Here the calculated work function and mean nearest-neighbour distance are shown for 15 films that contain tungsten. The values come from PBEsol calculations carried out in Quantum ESPRESSO 7.5.

```
crystal        crystal structure                     film  work function (eV)  mean nearest-neighbour distance (Å)
Ta2W3(010)                  Fmmm                    6.8 Å                 4.9                                 2.72
NbW(100)                    Cmmm                   11.2 Å                 4.0                                 2.70
W2Mo(001)                      –   14 Å, W at the surface                 4.2                                 2.67
NbW3Mo(100)                    –  13 Å, Nb at the surface                 3.7                                 2.66
TiW2(11-20)            CdI2 type                   11.1 Å                 4.7                                 2.65
WMo(100)                    Cmmm                    9.4 Å                 4.1                                 2.64
Ta2Co9W(0001)               R-3m                   18.4 Å                 5.0                                 2.45
AlCoCuW(110)                P4mm                    3.9 Å                 4.5                                 2.40
CoWP(010)                   Pnma                    5.6 Å                 5.0                                 2.26
TaW2C3(11-20)              P-6m2                    8.8 Å                 4.5                                 2.12
W2MoN3(11-20)              P-6m2                    7.1 Å                 4.6                                 2.10
HfWO4(101)                P4/mmm                    5.7 Å                 3.7                                 2.08
WMoN2(11-20)               P-6m2                    4.3 Å                 4.3                                 2.07
RuWO4(010)                  Cmmm                    3.4 Å                 5.8                                 1.94
WO2(001)                P4_2/mnm                    6.7 Å                 4.0                                 1.93
```

In this table, the work function and the mean nearest-neighbour distance show no clear relation to each other.